Volume per atom, band gap and effective hole mass of crystals of space group Imm2

We calculate the volume per atom, band gap and effective hole mass of 6 crystals of space group Imm2 with PBE in VASP 6.6.1 and collect the values in the table below. We obtain the mean atomic mass from the formula, not from the calculations.

| crystal | mean atomic mass (u) | volume per atom (Å³) | band gap (eV) | hole mass (mₑ) |
|---|---|---|---|---|
| Mg4Zn3O7 | 28.95 | 9.86 | 2.1 | 2.16 |
| HfTi2Ni3Sn3 | 89.60 | 18.08 | 0.4 | 0.81 |
| Al6InAs6P | 54.09 | 23.91 | 1.3 | 0.25 |
| SnPb2Te2Se | 144.55 | 33.47 | 0.7 | 0.23 |
| MgZn4Te4Se | 87.52 | 29.21 | 1.2 | 0.23 |
| Al6GaAs6N | 49.65 | 21.07 | 1.0 | 0.21 |

Crystals with a higher mean atomic mass mostly have a smaller band gap. Al6InAs6P and Al6GaAs6N go against this tendency: Al6InAs6P has the higher mean atomic mass (54.09 u against 49.65 u), yet its band gap is larger (1.3 eV against 1.0 eV). HfTi2Ni3Sn3 shows the smallest band gap, 0.4 eV, and Mg4Zn3O7 the largest, 2.1 eV. Compared with measurement, PBE usually underestimates band gaps. The volumes from PBE usually come out slightly larger than measured ones, which makes the densities slightly too low.